The table below lists the surface energy, work function and mean nearest-neighbour distance of 8 films that contain lead, all calculated with LDA in GPAW.

```
crystal,crystal structure,film,surface energy (J/m²),work function (eV),mean nearest-neighbour distance (Å)
Na3Pb2(010),Cmmm,5.3 Å,0.391,3.200,3.169
Pb3SeS2(11-20),P-3m1,6.3 Å,0.699,4.400,2.856
TlPb(11-20),R-3m,8.6 Å,0.531,4.004,3.265
PbSe(110),rock salt,10.7 Å,0.582,4.643,2.913
BaPb3(0001),R-3m,5.7 Å,0.456,2.939,3.268
Pb2TeSe(11-20),R-3m,6.6 Å,0.614,4.674,2.981
TaPbSe2(11-20),P-6m2,6.8 Å,1.079,4.483,2.605
Tl3Pb(0001),P6_3/mmc,5.6 Å,0.436,4.253,3.332
```

The work function ranges from 2.939 eV for BaPb3(0001) up to 4.674 eV for Pb2TeSe(11-20). As a rule of thumb, a larger work function goes with a higher surface energy in this table, with some exceptions. PbSe(110) and Pb3SeS2(11-20) go against the tendency. Although the work function of PbSe(110) is larger (4.643 eV versus 4.400 eV), its surface energy is lower than that of Pb3SeS2(11-20) (0.582 J/m² versus 0.699 J/m²). The 4 crystals that contain selenium have a mean work function of 4.550 eV, the others one of 3.599 eV.